# Calculated maximum gap near the Fermi level and maximum shift of a host atom of copper interstitials

This table gives maximum gap near the Fermi level and maximum shift of a host atom for 8 copper interstitials. None of these values are measured. They come from PBE calculations carried out in CP2K.

```
crystal	crystal structure	defect	max. gap near the Fermi level (eV)	max. shift of a host atom (Å)
SiGe4SnN8	Pm	Cu interstitial, cell of 29 atoms	0.745	0.6
SiGe	Cm	Cu interstitial, cell of 31 atoms	0.306	0.1
Ba2ScTaO6	P4/mmm	Cu interstitial, cell of 31 atoms	1.335	0.5
PbS	rock salt	Cu interstitial, cell of 33 atoms	0.311	0.3
CdSnF6	R-3	Cu interstitial, cell of 33 atoms	0.458	0.2
Zn2SeS	P3m1	Cu interstitial, +1% biaxial strain in the (0001) plane, cell of 37 atoms	0.997	0.1
Hf3SnO8	P-43m	Cu interstitial, cell of 25 atoms	0.692	0.3
SiGeO4	I-4	Cu interstitial, −2% biaxial strain in the (001) plane, cell of 31 atoms	0.926	0.1
```

Sorting the table by maximum gap near the Fermi level does not bring the maximum shift of a host atom into any recognizable order. If we separate out the 3 crystals that contain oxygen, their mean maximum gap near the Fermi level comes to 0.984 eV, against 0.563 eV for the rest.